### Calculated values: minimum direct gap and electron affinity of films with (110) faces that contain phosphorus

Here are minimum direct gap and electron affinity of 14 films with (110) faces that contain phosphorus. Every number comes from a PBE calculation in VASP.

| crystal | crystal structure | film | minimum direct gap (eV) | electron affinity (eV) |
|---|---|---|---|---|
| In2AsP(110) | – | 9 Å, P at the surface | 0.8 | 4.29 |
| YPbPS(110) | P4/mmm | 5.8 Å | 0.6 | 2.88 |
| Sr3Ca6BiSb2P3(110) | – | 9 Å, Sb at the surface | 0.8 | 3.23 |
| InP(110) | – | 13 Å, P at the surface | 1.0 | 4.17 |
| ZnSiP2(110) | I-42d | 5.7 Å | 0.3 | 5.14 |
| In3P2N(110) | – | 13 Å, N at the surface | 0.2 | 4.60 |
| In3AsP2(110) | – | 13 Å, As at the surface | 0.9 | 4.06 |
| Ga2SbP(110) | Pmn2_1 | 10.7 Å | 0.9 | 3.94 |
| LiPS3(110) | C2/m | 22.5 Å | 2.0 | 4.50 |
| Li5Zn7Cu2P7(110) | – | 14 Å, Cu at the surface | 0.6 | 4.10 |
| Li5Zn7In2P7(110) | – | 14 Å, In at the surface | 0.9 | 3.05 |
| In3As2P(110) | – | 13 Å, P at the surface | 0.5 | 4.49 |
| B3P2N(110) | – | 10 Å, N at the surface | 0.7 | 4.19 |
| ZnGeP2(110) | I-42d | 3.9 Å | 1.4 | 4.38 |

Electron affinity ranges from 2.88 eV for YPbPS(110) to 5.14 eV for ZnSiP2(110). Minimum direct gap and electron affinity show no clear relation in this table.